Below are calculated mean nearest-neighbour distance and formation energy for 8 crystals that contain germanium. The calculations used LDA and ran in SIESTA. One column needs no calculation. The mean atomic mass comes straight from the formula.

```
crystal             mean nearest-neighbour distance (Å)  mean atomic mass (u)  formation energy (eV/atom)
GeS2 (CdI2 type)                                  2.418                 45.58                     -0.4159
Ti2Pt2SiGe (P-4m2)                                2.525                 97.77                     -0.9313
Ti3TaSi3Ge (Pm)                                   2.477                 60.18                     -0.7220
SiGeO4 (F-43m)                                    1.626                 27.45                     -2.2140
AlGe2SbTe5 (P3m1)                                 2.886                103.56                     -0.1846
PtRuSiGe (Pmn2_1)                                 2.448                 99.22                     -0.5140
Ge2Sb4Te5Se3 (R3m)                                2.903                107.66                     -0.1671
Ge5TeSe4 (C2/m)                                   2.782                 80.66                     -0.2431
```

As a rule, the mean nearest-neighbour distance goes up with the mean atomic mass. It is a tendency, not a law. PtRuSiGe and Ge5TeSe4 go against the trend. The mean atomic mass is 99.22 u for PtRuSiGe and 80.66 u for Ge5TeSe4. But the mean nearest-neighbour distance is 2.448 Å for PtRuSiGe and 2.782 Å for Ge5TeSe4, so it is smaller for PtRuSiGe. Ge2Sb4Te5Se3 has the largest mean nearest-neighbour distance in the table, at 2.903 Å. SiGeO4 has the smallest, at 1.626 Å.